Calculations with Quantum ESPRESSO 7.5 at the rVV10 level furnish the minimum direct gaps of the 10 crystals that contain tin collected in the following table. It should be borne in mind that the mean atomic mass follows from the formula rather than from the calculations.

| crystal | structure | minimum direct gap (eV) | mean atomic mass (u) |
|---|---|---|---|
| SnPb3Te2Se2 | Pm | 0.298 | 144.18 |
| SnPb3O4 | I4mm | 1.724 | 100.54 |
| GeSnBi4S8 | C2/m | 0.577 | 91.70 |
| SnPbO2 | Pmm2 | 1.731 | 89.48 |
| Hf3SnS8 | P-3m1 | 1.619 | 75.89 |
| Sn2SeS3 | P3m1 | 0.858 | 68.76 |
| Sn4NClF4 | Cm | 1.725 | 60.03 |
| MgSnS2 | P4/nmm | 1.143 | 51.78 |
| MgZn2Sn3O6 | P3m1 | 0.924 | 50.60 |
| SnSiO4 | Cmmm | 1.645 | 35.13 |

The extremes of minimum direct gap are found in SnPbO2 (1.731 eV) and SnPb3Te2Se2 (0.298 eV). As far as these crystals are concerned, the mean atomic mass and the minimum direct gap seem to vary independently. If one separates the 4 crystals that contain oxygen from the others, the mean minimum direct gap is 1.506 eV in the first group and 1.037 eV in the second.